For 8 strontium vacancies, SevenNet calculations at the SevenNet-0 level give the outward shift of the neighbours, maximum shift of a host atom and defect formation energy shown below.

```
crystal	crystal structure	defect	mean outward shift of neighbours (Å)	max. shift of a host atom (Å)	defect formation energy (eV)
SrScIr4	F-43m	Sr vacancy, cell of 23 atoms	-0.14	0.38	2.500
SrSi2	R-3m	Sr vacancy, cell of 35 atoms	0.00	0.09	0.877
SrCuSb	P6_3/mmc	Sr vacancy, cell of 23 atoms	0.01	0.04	2.989
SrAlGa	P-6m2	Sr vacancy, cell of 23 atoms	0.02	0.14	2.326
SrTiO3	cubic perovskite	Sr vacancy, cell of 39 atoms	0.08	0.08	7.805
SrHfO3	cubic perovskite	Sr vacancy, cell of 39 atoms	0.15	0.15	7.458
SrCaF4	P4/mmm	Sr vacancy, cell of 47 atoms	0.20	0.21	12.118
SrSnO3	Imma	Sr vacancy, cell of 29 atoms	0.25	0.31	8.400
```

The highest defect formation energy belongs to the Sr vacancy in SrCaF4 (12.118 eV), the lowest to the Sr vacancy in SrSi2 (0.877 eV). As defect formation energy rises, outward shift of the neighbours mostly rises too. Against this tendency, the defect formation energy of the Sr vacancy in SrScIr4 exceeds that of the Sr vacancy in SrSi2 (2.500 eV against 0.877 eV), while its outward shift of the neighbours is smaller: -0.14 Å against 0.00 Å. The 3 crystals that contain oxygen have a mean defect formation energy of 7.888 eV. The others average 4.162 eV. The defects are neutral. Their energies are for atoms exchanged with the pure elements.